# Lattice parameter a and density of crystals of space group Imma that contain nitrogen: calculated values

The following table covers 10 crystals of space group Imma that contain nitrogen. The lattice parameter a and density given there were calculated in UPET 0.3.1 with PET-OMAD-S. The mean atomic mass is simply derived from the formula and is not a calculated result.

```json
[
  {"crystal": "TiMoN", "a (Å)": 4.1407, "density (g/cm³)": 7.4, "mean atomic mass (u)": 53},
  {"crystal": "ZrTi3N4", "a (Å)": 4.3127, "density (g/cm³)": 6.0, "mean atomic mass (u)": 36},
  {"crystal": "Zr3TiN4", "a (Å)": 4.4839, "density (g/cm³)": 7.0, "mean atomic mass (u)": 47},
  {"crystal": "Si2GeN4", "a (Å)": 5.5871, "density (g/cm³)": 5.0, "mean atomic mass (u)": 26},
  {"crystal": "Ge2SiN4", "a (Å)": 5.6849, "density (g/cm³)": 5.8, "mean atomic mass (u)": 33},
  {"crystal": "ZrSi2N4", "a (Å)": 5.8498, "density (g/cm³)": 4.8, "mean atomic mass (u)": 29},
  {"crystal": "Ge2SnN4", "a (Å)": 6.0099, "density (g/cm³)": 6.9, "mean atomic mass (u)": 46},
  {"crystal": "ScGaN2", "a (Å)": 6.2106, "density (g/cm³)": 5.7, "mean atomic mass (u)": 36},
  {"crystal": "Zr2HfTiN4", "a (Å)": 6.3124, "density (g/cm³)": 8.7, "mean atomic mass (u)": 58},
  {"crystal": "Zr2CN", "a (Å)": 6.5177, "density (g/cm³)": 7.1, "mean atomic mass (u)": 52}
]
```

Of the crystals in the table, Zr2HfTiN4 has the highest density, at 8.7 g/cm³, and ZrSi2N4 has the lowest density, at 4.8 g/cm³. Crystals with a higher mean atomic mass tend, on the whole, to have a higher density as well.

This does not hold for ZrSi2N4 and Si2GeN4. The mean atomic mass of ZrSi2N4 is higher, at 29 u against 26 u, but its density is lower, at 4.8 g/cm³ against 5.0 g/cm³. Although the atoms of ZrSi2N4 are heavier, it is the less dense of the two. Its volume per atom of 10.09 Å³, compared with 8.85 Å³ for Si2GeN4, more than offsets the extra mass. Averaged over the 3 crystals that contain silicon, the density is 5.2 g/cm³. For the remaining crystals it is 7.0 g/cm³.